# Calculated mean nearest-neighbour distance and minimum optical phonon frequency of crystals that contain phosphorus

The table lists the mean nearest-neighbour distance and minimum optical phonon frequency of 18 crystals that contain phosphorus, calculated with PBEsol in VASP.

```
crystal,structure,mean nearest-neighbour distance (Å),min. optical phonon at Γ (cm⁻¹)
NaLiAsPN4,I-4,1.8212,168
SrFe2P2,I4/mmm,2.3739,128
AlB2SbP2,I-4m2,2.1349,127
V6PN2,P-31m,2.0065,123
AlP,Pa-3,2.3302,113
Al2AsP,I-42d,2.3949,105
Ga3P2N,Imm2,2.0961,103
Al5InP6,Cm,2.3760,81
GaSb2P3,Imm2,2.4985,67
YAg2P2,I4/mmm,2.5907,55
In2AsP,I-42d,2.5712,55
SrAl2P2,P6_3/mmc,2.5581,52
AgSi2P3,Imm2,2.2614,49
In4As3P,Amm2,2.5949,42
Ga4SbAsP2,R3m,2.4046,40
Sn2AsP,R3m,2.5682,38
AlIn4As2P3,R3m,2.5215,33
AlSb2P3,I-4m2,2.5048,-40
```

In general, a larger mean nearest-neighbour distance goes with a lower minimum optical phonon frequency in this table, although the relation does not hold for every pair. Against this tendency, the minimum optical phonon frequency of YAg2P2 (55 cm⁻¹) is higher than that of AlSb2P3 (-40 cm⁻¹), even though the mean nearest-neighbour distance of YAg2P2 (2.5907 Å) is larger than that of AlSb2P3 (2.5048 Å). At the upper end of the range of mean nearest-neighbour distance lies In4As3P with 2.5949 Å. At the lower end lies NaLiAsPN4 with 1.8212 Å.

It should be understood that a negative frequency in the table represents an imaginary one. Such a mode shows that the structure, as given, is not stable.